# Data on crystals that contain aluminium: Poisson's ratio and Young's modulus

For 7 crystals that contain aluminium, the Poisson's ratio and Young's modulus were calculated with SevenNet-0 using SevenNet 0.13.0, and the results are given below.

| crystal | structure | Poisson's ratio | Young's modulus (GPa) |
|---|---|---|---|
| Al4As3P | Amm2 | 0.2938 | 95.1 |
| Al3GaIn2P6 | P31m | 0.3128 | 84.5 |
| Al2In3AsP4 | Cm | 0.3025 | 75.9 |
| Ti2Al3Cu | Cm | 0.3875 | 74.1 |
| TiTa2Al9 | C2/m | 0.3995 | 73.1 |
| Hf3NbAl12 | Im-3m | 0.4075 | 60.5 |
| MnAl3 | Cu3Au type | 0.4037 | 49.4 |

Hf3NbAl12 has the highest Poisson's ratio, 0.4075, while Al4As3P has the lowest, 0.2938. Crystals with a higher Poisson's ratio mostly have a lower Young's modulus. Compare Al3GaIn2P6 and Al2In3AsP4: the Poisson's ratio is 0.3128 for Al3GaIn2P6 and 0.3025 for Al2In3AsP4, while the Young's modulus is 84.5 GPa and 75.9 GPa. So the crystal with the higher Poisson's ratio here has the higher Young's modulus. The 3 crystals that contain phosphorus have a mean Poisson's ratio of 0.3030, the others one of 0.3996. Although their Poisson's ratios are close (0.3995 for TiTa2Al9, 0.4037 for MnAl3), the Young's modulus of TiTa2Al9 is 73.1 GPa and that of MnAl3 is 49.4 GPa.